This brief covers 7 films that contain rhodium. For each, it gives density of states near the Fermi level, work function and surface energy. The values come from PBE calculations run in the unnamed plane-wave code.

| crystal | crystal structure | film | DOS within 0.2 eV of the Fermi level (states/eV per atom) | work function (eV) | surface energy (J/m²) |
|---|---|---|---|---|---|
| CoRh(11-20) | WC type | 4.0 Å | 1.35 | 4.49 | 2.288 |
| Co4Ni2Rh(11-20) | R3m | 5.1 Å | 1.26 | 4.42 | 2.246 |
| Rh5Ir(100) | C2/m | 13.3 Å | 1.43 | 5.09 | 2.044 |
| AlRh(110) | CsCl type | 4.2 Å | 0.58 | 4.78 | 1.954 |
| PtRh(101) | P4/mmm | 15.8 Å | 1.92 | 5.42 | 1.744 |
| Al5Cu3Rh2(010) | Cm | 4.1 Å | 0.50 | 4.44 | 1.441 |
| Li2Ga4PtRh(10-10) | R-3m | 3.8 Å | 0.56 | 3.65 | 0.926 |

The trend is positive. A higher density of states near the Fermi level usually comes with a larger work function. Not every pair fits. For CoRh(11-20), the density of states near the Fermi level is 1.35 states/eV per atom, higher than the 0.58 states/eV per atom of AlRh(110). Its work function of 4.49 eV is smaller than the 4.78 eV of AlRh(110). The work function spans from 3.65 eV for Li2Ga4PtRh(10-10) to 5.42 eV for PtRh(101).